For 9 point defects in crystals that contain oxygen, the maximum shift of a host atom and maximum gap near the Fermi level were calculated with PBE in VASP, and the results are collected in the table.

<table>
<tr><th>crystal</th><th>crystal structure</th><th>defect</th><th>max. shift of a host atom (Å)</th><th>max. gap near the Fermi level (eV)</th></tr>
<tr><td>Al3GaO6</td><td>R3</td><td>Al vacancy (site 3 of 3), cell of 39 atoms</td><td>0.3</td><td>4.13</td></tr>
<tr><td>SiGe3O8</td><td>Immm</td><td>O vacancy (site 2 of 3), cell of 35 atoms</td><td>0.7</td><td>2.21</td></tr>
<tr><td>HfTiSi2O8</td><td>Cmmm</td><td>O interstitial, cell of 25 atoms</td><td>0.7</td><td>1.87</td></tr>
<tr><td>LaYTa2O8</td><td>P2</td><td>Y interstitial, cell of 25 atoms</td><td>0.5</td><td>2.09</td></tr>
<tr><td>GaIn2BiO6</td><td>R3</td><td>Bi-on-In antisite (site 1 of 2), cell of 30 atoms</td><td>0.2</td><td>1.83</td></tr>
<tr><td>TaFeO4</td><td>P2_1/c</td><td>O interstitial, cell of 37 atoms</td><td>0.7</td><td>0.58</td></tr>
<tr><td>ZrHf2TiO8</td><td>Pmm2</td><td>Zr-on-Hf antisite (site 1 of 2), cell of 24 atoms</td><td>0.0</td><td>3.33</td></tr>
<tr><td>Zr2HfTiO8</td><td>I-4</td><td>Zr vacancy (4-fold site), cell of 23 atoms</td><td>1.3</td><td>2.99</td></tr>
<tr><td>SnSiO4</td><td>Cmmm</td><td>O vacancy (3-fold site), cell of 23 atoms</td><td>0.2</td><td>2.06</td></tr>
</table>

Knowing the maximum gap near the Fermi level of a crystal in this table says little about its maximum shift of a host atom. The maximum gap near the Fermi level ranges from 0.58 eV for the O interstitial in TaFeO4 to 4.13 eV for the Al vacancy in Al3GaO6.